# Results for crystals of three elements: band gap, density and volume per atom

The table below lists the band gap, density and volume per atom of 17 crystals of three elements, calculated with vdW-DF-cx in SIESTA.

| crystal | structure | band gap (eV) | density (g/cm³) | volume per atom (Å³) |
|---|---|---|---|---|
| TlBiSe2 | R-3m | 0.20 | 7.9 | 29.99 |
| TlMo6Te8 | R-3 | 0.00 | 7.8 | 25.67 |
| CoAuSn8 | C222 | 0.00 | 8.3 | 24.08 |
| LiMgSb | half-Heusler | 0.00 | 3.9 | 21.98 |
| Mg5Zn2Se7 | Immm | 0.42 | 4.6 | 20.57 |
| Ni3AuSn4 | Pmma | 0.00 | 9.5 | 18.52 |
| PtReS4 | P2/m | 0.00 | 8.0 | 17.55 |
| K2NiF4 | I4/mmm | 0.49 | 3.3 | 15.27 |
| TiFe2Sn | Heusler | 0.00 | 8.6 | 13.45 |
| Li2GaRh | F-43m | 0.00 | 5.8 | 13.43 |
| CaCdF4 | P4/mmm | 4.25 | 4.8 | 13.25 |
| Ca3MgF8 | Pm-3m | 6.57 | 3.2 | 12.79 |
| Cu6PtAs | Fm-3m | 0.00 | 10.7 | 12.64 |
| GaAgO2 | R-3m | 0.59 | 7.1 | 12.24 |
| Na2NiO2 | Cmc2_1 | 0.68 | 3.8 | 12.01 |
| Co4Si3Ge | R3 | 0.00 | 7.3 | 11.10 |
| Hf3RuN4 | R-3m | 0.00 | 13.0 | 11.04 |

The highest density in the table was found for Hf3RuN4, at 13.0 g/cm³. The lowest density was that of Ca3MgF8, at 3.2 g/cm³. There was a general trend in the table for the band gap to be smaller when the density was higher. An exception to this was found in TlBiSe2 compared with LiMgSb: 7.9 g/cm³ against 3.9 g/cm³ for the density, which is higher for TlBiSe2, but 0.20 eV against 0.00 eV for the band gap, which is larger for TlBiSe2. Averaged over the 3 crystals that contain fluorine, the density was 3.8 g/cm³. For the remaining crystals the mean was 7.6 g/cm³.